For 13 oxygen interstitials in crystals that contain oxygen, maximum shift of a host atom and defect formation energy were computed with MACE at the MACE-MPA-0 level and are collected below.

```
crystal      crystal structure                            defect  max. shift of a host atom (Å)  defect formation energy (eV)
Ta2O5                     C2/c  O interstitial, cell of 29 atoms                          0.722                           5.9
Al2O3                      R-3  O interstitial, cell of 41 atoms                          0.446                           3.2
HfGeO4                  I4_1/a  O interstitial, cell of 25 atoms                          0.823                           2.6
NbAlO4                    Pbcn  O interstitial, cell of 49 atoms                          0.394                           2.4
PdO                   P4_2/mmc  O interstitial, cell of 33 atoms                          0.256                           2.2
In2O3                     Pbca  O interstitial, cell of 41 atoms                          0.676                           1.5
BaTiO3                      Pm  O interstitial, cell of 31 atoms                          0.577                           1.5
BaSrTi2O6                 Pmm2  O interstitial, cell of 31 atoms                          0.808                           1.5
MgZn3O4                     Pm  O interstitial, cell of 33 atoms                          0.746                           1.2
BaSc2Se4O12                P-1  O interstitial, cell of 39 atoms                          0.612                          -0.1
Ga2InCuO4                P-6m2  O interstitial, cell of 33 atoms                          0.204                          -1.5
InCu3O2                   R-3m  O interstitial, cell of 25 atoms                          0.722                          -1.6
Zr2CO                   P4/mmm  O interstitial, cell of 33 atoms                          0.424                          -1.8
```

Across these crystals, defect formation energy does not follow maximum shift of a host atom in any evident way. A mean defect formation energy of -0.5 eV is found for the 3 crystals that contain indium. The remaining crystals average 1.9 eV. Across the set, defect formation energy spans -1.8 eV (the O interstitial in Zr2CO) to 5.9 eV (the O interstitial in Ta2O5). Defect energies are for neutral defects, with atoms exchanged with the pure elements.